## Computed density of states near the Fermi level and mean nearest-neighbour distance for crystals of space group Fm-3m

Listed below are 16 crystals of space group Fm-3m together with their density of states near the Fermi level and mean nearest-neighbour distance. These quantities were computed at the PBEsol level, and VASP 6.6.1 was used for all calculations.

| crystal | DOS within 0.2 eV of the Fermi level (states/eV per atom) | mean nearest-neighbour distance (Å) |
|---|---|---|
| RbW2O6 | 0.15 | 2.03 |
| CaLaMn2O6 | 0.19 | 2.05 |
| Sr2CrWO6 | 0.15 | 2.11 |
| Ba2TiMoO6 | 0.32 | 2.16 |
| Rb2HgMoF6 | 0.76 | 2.34 |
| LaH3 | 0.09 | 2.38 |
| K2PbClF6 | 0.80 | 2.39 |
| ZrNbCl6 | 0.62 | 2.42 |
| Ni3Pd | 1.61 | 2.47 |
| Co7Pt | 1.17 | 2.50 |
| La2TiGaS6 | 0.54 | 2.52 |
| La2TiCuSe6 | 0.33 | 2.61 |
| TiRh7 | 0.86 | 2.68 |
| Ti3Ga | 1.22 | 2.73 |
| Cs2MoBr6 | 0.65 | 2.80 |
| Tl6Mo | 0.98 | 3.18 |

A larger mean nearest-neighbour distance is generally accompanied by a higher density of states near the Fermi level, although the trend is not strict. This tendency does not hold for Cs2MoBr6 and Ni3Pd. Although Cs2MoBr6 has the larger mean nearest-neighbour distance of the two (2.80 Å against 2.47 Å), its density of states near the Fermi level, 0.65 states/eV per atom, is lower than that of Ni3Pd, 1.61 states/eV per atom.

The trend is not followed by La2TiCuSe6 and K2PbClF6 either. With 2.61 Å, La2TiCuSe6 has the larger mean nearest-neighbour distance of the two (compared with 2.39 Å for K2PbClF6), but its density of states near the Fermi level of 0.33 states/eV per atom is lower than that of K2PbClF6, 0.80 states/eV per atom. For Rb2HgMoF6 and LaH3, the mean nearest-neighbour distance is practically identical, at 2.34 Å and 2.38 Å, whereas the density of states near the Fermi level differs markedly, at 0.76 states/eV per atom and 0.09 states/eV per atom. Of all entries, Tl6Mo shows the largest mean nearest-neighbour distance (3.18 Å) and RbW2O6 the smallest (2.03 Å).